The formation energy, density of states near the Fermi level and mean nearest-neighbour distance of 18 crystals of space group R-3m, calculated at the r2SCAN level with VASP 6.6.1, are listed in the table.

```
crystal     formation energy (eV/atom)  DOS within 0.2 eV of the Fermi level (states/eV per atom)  mean nearest-neighbour distance (Å)
ZrTaCN                           -1.26                                                       0.28                               2.2443
HfTi2V2N5                        -1.64                                                       0.49                               2.1117
Ga2TeS                           -0.26                                                       0.43                               2.7359
Ti2CN                            -1.55                                                       0.32                               2.1392
ZrAg                              0.13                                                       0.99                               3.0033
Al4NiRhMo2                       -0.33                                                       0.93                               2.5549
Ti5CN4                           -1.80                                                       0.39                               2.1208
GaIn4Sb4As                       -0.04                                                       0.58                               2.9201
Al2Cu5Pt                         -0.30                                                       0.24                               2.4737
TaMo3                            -0.10                                                       0.42                               2.7537
Hf4WSi5                          -0.37                                                       0.21                               2.6196
LaCuPO                           -1.93                                                       0.46                               2.3352
Rh3Ge2Se2                        -0.25                                                       0.37                               2.4816
TaNb4N5                          -1.12                                                       0.46                               2.1952
TaGaO2                           -1.79                                                       0.33                               2.1483
In3Pb2Se2                        -0.06                                                       0.56                               3.0933
TiMo                              0.20                                                       1.14                               2.6793
Zr4HfN5                          -1.99                                                       0.32                               2.2732
```

As a general tendency, crystals whose formation energy is higher also have a larger mean nearest-neighbour distance. This tendency is not followed by HfTi2V2N5 and Zr4HfN5. Although the formation energy of HfTi2V2N5 is higher (-1.64 eV/atom against -1.99 eV/atom), its mean nearest-neighbour distance of 2.1117 Å is smaller than the 2.2732 Å of Zr4HfN5. With 0.20 eV/atom, the formation energy of TiMo is the highest in the set. The lowest formation energy, -1.99 eV/atom, is calculated for Zr4HfN5.